Comparing crystals that contain carbon by formation energy and effective electron mass

Below you will find 11 crystals that contain carbon. Their formation energy and effective electron mass were calculated with rev-vdW-DF2, and CP2K was the program used.

| crystal | structure | formation energy (eV/atom) | electron mass (mₑ) |
|---|---|---|---|
| SiSnC2 | P-6m2 | 1.149 | 0.31 |
| SiSnC2 | P-3m1 | 0.903 | 0.28 |
| AuCSN | R3m | 0.452 | 0.49 |
| SrAs2C | R-3m | 0.217 | 0.23 |
| HfSiC2 | P3m1 | −0.171 | 0.77 |
| SiC | wurtzite | −0.251 | 0.35 |
| CaCd2C3N6 | C2/m | −0.329 | 0.71 |
| HfTiC2 | R3m | −0.339 | 0.53 |
| LiCSN | R3m | −0.418 | 1.26 |
| Ca2CdC3N6 | C2/m | −0.665 | 0.94 |
| SrCN2 | R-3m | −0.953 | 0.59 |

As a general pattern, the effective electron mass tends to be smaller where the formation energy is higher. Some crystals may not follow it. Exceptions do occur, such as HfSiC2 compared with HfTiC2. With −0.171 eV/atom against −0.339 eV/atom, HfSiC2 has the higher formation energy, but its effective electron mass (0.77 mₑ) is larger than that of HfTiC2 (0.53 mₑ). For a further exception, take SiSnC2 (P-6m2) and SrAs2C. You would expect SiSnC2 (P-6m2), with the higher formation energy of 1.149 eV/atom against 0.217 eV/atom, to follow the trend. Its effective electron mass, however, is larger: 0.31 mₑ for SiSnC2 (P-6m2) compared with 0.23 mₑ for SrAs2C. A quick scan shows that the effective electron mass ranges from 0.23 mₑ for SrAs2C up to 1.26 mₑ for LiCSN. Splitting the table into two groups helps. Those that contain nitrogen, 5 crystals in all, average 0.80 mₑ in effective electron mass, compared with 0.41 mₑ for the rest.